For 10 crystals that contain iron I calculated the formation energy and maximum atomic spin moment with PBEsol, using GPAW, and collected the results in the table below. Unlike the other columns, the mean atomic mass is simply worked out from the formula.

| crystal | formation energy (eV/atom) | mean atomic mass (u) | max. spin moment of an atom (μB) |
|---|---|---|---|
| BaTiFe2O6 (R3) | -2.098 | 39.29 | 3.604 |
| Sr2FeCoO6 (P4/mmm) | -1.930 | 38.60 | 2.728 |
| BaFe2S2O (Pmmn) | -1.157 | 54.86 | 3.194 |
| Fe3CoB2 (Fmm2) | -0.355 | 41.35 | 1.829 |
| Fe5Co4Pt (P4/mmm) | -0.044 | 71.00 | 2.788 |
| FeCoNi2 (Pm) | -0.015 | 58.04 | 2.604 |
| Fe3Co2Ni3 (Pm) | 0.010 | 57.69 | 2.456 |
| MnFe2Co (Cmmm) | 0.067 | 56.39 | 2.282 |
| Fe3Co2Pd (P-3m1) | 0.068 | 65.30 | 2.756 |
| Fe2NiRu (P4/mmm) | 0.157 | 67.86 | 2.230 |

On the whole, mean atomic mass and formation energy rise together here. Where the mean atomic mass is higher, the formation energy is usually higher as well. Fe5Co4Pt and MnFe2Co go against the trend. The mean atomic mass is higher for Fe5Co4Pt (71.00 u versus 56.39 u), but the formation energy of Fe5Co4Pt (-0.044 eV/atom) is lower than that of MnFe2Co (0.067 eV/atom). The 3 crystals that contain oxygen have a mean formation energy of -1.728 eV/atom, and the rest have a mean of -0.016 eV/atom.